This table collects calculated work function and density of states near the Fermi level for 10 films that contain oxygen, obtained with LDA in CP2K 2026.2.

```
crystal	crystal structure	film	work function (eV)	DOS within 0.2 eV of the Fermi level (states/eV per atom)
CdO(001)	rock salt	4.7 Å	5.260	0.1
Ag3CO3(010)	–	9 Å, C at the surface	4.712	0.4
Ag3NO3(010)	–	9 Å, N at the surface	5.867	0.4
TiO(010)	C2/m	6.1 Å	2.936	0.4
Ti2CO(11-20)	R-3m	4.5 Å	3.634	0.5
Cu3SO2(101)	–	8 Å, S at the surface	5.439	0.5
Ag3O4(010)	–	9 Å, O at the surface	6.505	0.6
VO2(100)	P4_2/mnm	9.1 Å	6.036	0.6
MgZnCuO3(001)	–	9 Å, Cu at the surface	6.034	0.7
CuO(10-10)	wurtzite	8.1 Å	6.217	1.0
```

The highest density of states near the Fermi level in the table belongs to CuO(10-10), at 1.0 states/eV per atom, and the lowest to CdO(001), at 0.1 states/eV per atom. Most crystals with a higher density of states near the Fermi level also show a larger work function. Compared with Ag3NO3(010), Ti2CO(11-20) goes against the tendency. Its density of states near the Fermi level is higher (0.5 states/eV per atom against 0.4 states/eV per atom), but its work function is smaller (3.634 eV against 5.867 eV). The tendency likewise fails for TiO(010) and CdO(001). With 0.4 states/eV per atom, TiO(010) exceeds CdO(001) (0.1 states/eV per atom) in density of states near the Fermi level, yet the work function of TiO(010) (2.936 eV) is smaller than that of CdO(001) (5.260 eV). The 3 crystals that contain copper have a mean density of states near the Fermi level of 0.7 states/eV per atom. The others have a mean density of states near the Fermi level of 0.4 states/eV per atom.